## Crystals of four elements: minimum direct gaps

I calculated the minimum direct gaps of 17 crystals of four elements with PBEsol in GPAW 26.7.0, and the table below lists the results. The geometries come from an earlier relaxation with PBE. The mean atomic mass is determined by the formula and is not a computed result.

```
crystal             mean atomic mass (u)  minimum direct gap (eV)
Mg2ZrTiO6 (Amm2)                   28.37                     3.05
La2ScAl3O9 (Cmmm)                  36.51                     2.45
SrTi2SnO6 (Amm2)                   39.81                     1.80
LiTi2SbS6 (R3)                     41.68                     0.70
AlGaIn2N4 (Fmm2)                   47.80                     0.71
Al4Ga4As3P5 (Cm)                   47.90                     1.26
MgCd2SnO4 (Pmm2)                   53.98                     1.66
Sr2HfPbO6 (P4/m)                   65.69                     1.58
Al2Ga3InAs6 (Cm)                   68.96                     0.18
AlGaInAs3 (Cm)                     72.72                     0.29
Zr2Co2SbP (R3m)                    75.51                     1.05
Ba2TaBiO6 (Pmm2)                   76.06                     2.25
Hf2SnPbO6 (Amm2)                   77.89                     2.41
ZrHfPb2O6 (Amm2)                   78.01                     2.77
Mg2Cd2TeSe3 (P3m1)                 79.74                     0.81
Zn2Cd2TeSe3 (Pmm2)                 90.01                     0.31
CsRbICl (R3m)                      95.18                     3.70
```

The largest minimum direct gap here belongs to CsRbICl, at 3.70 eV. At the other end is Al2Ga3InAs6, with 0.18 eV. Knowing the minimum direct gap of a crystal in this table tells me little about its mean atomic mass. For the 3 entries that contain indium, the mean minimum direct gap comes to 0.39 eV, compared with 1.84 eV for all others.